## Crystals of two elements and their calculated volume per atom, formation energy and density

Calculations with PBEsol in GPAW 26.7.0 give the volume per atom, formation energy and density listed below for 8 crystals of two elements.

```json
[
  {"crystal": "Nb3W", "structure": "P2/m", "volume per atom (Å³)": 16.896, "formation energy (eV/atom)": -0.029, "density (g/cm³)": 11.36},
  {"crystal": "LuH2", "structure": "fluorite", "volume per atom (Å³)": 10.146, "formation energy (eV/atom)": -0.744, "density (g/cm³)": 9.66},
  {"crystal": "In7Sn", "structure": "P-6m2", "volume per atom (Å³)": 25.557, "formation energy (eV/atom)": 0.017, "density (g/cm³)": 7.49},
  {"crystal": "WO3", "structure": "P2_1/c", "volume per atom (Å³)": 13.569, "formation energy (eV/atom)": -2.196, "density (g/cm³)": 7.09},
  {"crystal": "MnSi", "structure": "P2_13", "volume per atom (Å³)": 11.271, "formation energy (eV/atom)": -0.549, "density (g/cm³)": 6.12},
  {"crystal": "ZrAl2", "structure": "cubic Laves", "volume per atom (Å³)": 17.347, "formation energy (eV/atom)": -0.546, "density (g/cm³)": 4.63},
  {"crystal": "CaGa2", "structure": "P6/mmm", "volume per atom (Å³)": 21.476, "formation energy (eV/atom)": -0.496, "density (g/cm³)": 4.63},
  {"crystal": "Rb3Na", "structure": "Fm-3m", "volume per atom (Å³)": 70.121, "formation energy (eV/atom)": 0.024, "density (g/cm³)": 1.65}
]
```

The formation energy is highest for Rb3Na, at 0.024 eV/atom, and lowest for WO3, at -2.196 eV/atom. The volume per atom broadly follows the formation energy: where the formation energy is higher, the volume per atom is mostly larger too. An exception is found in Nb3W and ZrAl2: although the formation energy of Nb3W is higher (-0.029 eV/atom against -0.546 eV/atom), its volume per atom is smaller than that of ZrAl2 (16.896 Å³ against 17.347 Å³).